We calculated the substitution energy, distance to the site's neighbours and change in volume per atom for 14 point defects in crystals that contain tantalum with PET-OMat-S in UPET 0.3.1. The results are given in the table.

| crystal | crystal structure | defect | substitution energy (eV) | mean distance to neighbours (Å) | change in volume (%) |
|---|---|---|---|---|---|
| TaMoN2 | P-3m1 | V-doped, cell of 32 atoms | -1.0 | 2.17 | -0.6 |
| HfTa3C4 | Pm-3m | B-doped, cell of 32 atoms | -0.1 | 2.27 | 0.5 |
| Ta2V3Mn | R-3m | Fe-doped, cell of 24 atoms | -0.1 | 2.47 | -1.0 |
| TaMo | Cmmm | W-doped, cell of 32 atoms | 0.0 | 2.77 | -0.4 |
| TaNbCo4 | F-43m | Zn-doped, cell of 24 atoms | 0.3 | 2.42 | 1.2 |
| TiTaAl2 | C2/m | Zn-doped, cell of 36 atoms | 0.4 | 2.85 | -0.2 |
| TiTaAl4 | Amm2 | Ge-doped, cell of 36 atoms | 0.5 | 2.86 | 0.0 |
| TaNbAl6 | C2/m | Hg-doped, cell of 24 atoms | 1.2 | 2.88 | 1.5 |
| Ta2AsP | Imm2 | Si-doped, cell of 36 atoms | 1.4 | 2.59 | 0.4 |
| TaNb2N3 | R32 | C-doped, −1% biaxial strain in the (0001) plane, cell of 24 atoms | 1.4 | 2.22 | 0.1 |
| TaNbSi2C4 | P3m1 | In-doped, cell of 32 atoms | 1.7 | 2.21 | 2.8 |
| TaW3Si8 | Cmmm | Sn-doped, cell of 36 atoms | 2.0 | 2.73 | 1.9 |
| Ba2TaAlO6 | P4/mmm | Zn-doped, cell of 40 atoms | 4.0 | 2.20 | 2.4 |
| Ta2NbN3 | P-6 | Bi-doped, cell of 36 atoms | 5.3 | 2.28 | 1.8 |

- On the whole, the substitution energy was higher where the change in volume per atom was larger.
- For B-doped HfTa3C4 compared with Zn-doped TiTaAl2, the tendency was reversed. The change in volume per atom was 0.5 % against -0.2 %, while the substitution energy was -0.1 eV against 0.4 eV, so B-doped HfTa3C4 had the larger change in volume per atom and still the lower substitution energy.
- Likewise, Zn-doped TaNbCo4 did not follow the pattern. Its change in volume per atom was 1.2 %, larger than the 0.1 % of C-doped TaNb2N3, while its substitution energy was 0.3 eV and thus lower than the 1.4 eV found for C-doped TaNb2N3.

The defects were neutral, and their energies were for atoms exchanged with the pure elements.